Computed mean nearest-neighbour distances of crystals of two elements

We calculated mean nearest-neighbour distances for 10 crystals of two elements. The method was PET-MAD-S 1.6+D3(BJ), and the program was UPET. The formula of each crystal fixes its mean atomic mass. The calculations play no part in it.

```
crystal             mean nearest-neighbour distance (Å)  mean atomic mass (u)
SiF4 (C2/c)                                        1.56                  20.8
LaCl3 (P6_3/m)                                     2.95                  61.3
BaCl2 (CdI2 type)                                  3.08                  69.4
BaS (NiAs type)                                    3.20                  84.7
AgBr (zinc blende)                                 2.69                  93.9
SiO2 (rutile)                                      1.76                  20.0
AgI (rock salt)                                    3.05                 117.4
HfSe2 (Pa-3)                                       2.68                 112.1
GeO2 (C222_1)                                      1.73                  34.9
SiO2 (Ima2)                                        1.61                  20.0
```

- For the mean nearest-neighbour distance, SiF4 marks the low end of the table and BaS the high end.
- Crystals with a higher mean atomic mass mostly have a larger mean nearest-neighbour distance as well.
- The tendency does not hold for HfSe2 and BaCl2. HfSe2 has a higher mean atomic mass (112.1 u vs. 69.4 u). Its mean nearest-neighbour distance is nonetheless smaller (2.68 Å vs. 3.08 Å).